**The band gaps of crystals that contain caesium**

In the table below are the band gaps of 9 crystals that contain caesium. These values were not taken from elsewhere but calculated by us with r2SCAN in VASP. The geometries entering these calculations come from an earlier relaxation with PBEsol. Unlike the other columns, the mean atomic mass was not calculated but taken from the formula of each crystal.

| crystal | mean atomic mass (u) | band gap (eV) |
|---|---|---|
| CsPbBrCl2 (P4/mmm) | 98 | 2.0 |
| CsTlSnF6 (P3m1) | 63 | 5.5 |
| CsNaICl (P4/mmm) | 80 | 4.0 |
| CsFe2SiAs (I4mm) | 70 | 0.0 |
| CsPbI3 (P4/mbm) | 144 | 1.7 |
| Cs4SnTe4 (P-43m) | 129 | 1.6 |
| Cs2PbO3 (Cmcm) | 87 | 2.1 |
| Cs2LiAsBr6 (P4/mmm) | 83 | 0.0 |
| Cs5RbAu2Ge8 (Pm) | 108 | 1.0 |

As far as this table shows, the band gap and the mean atomic mass vary independently of each other.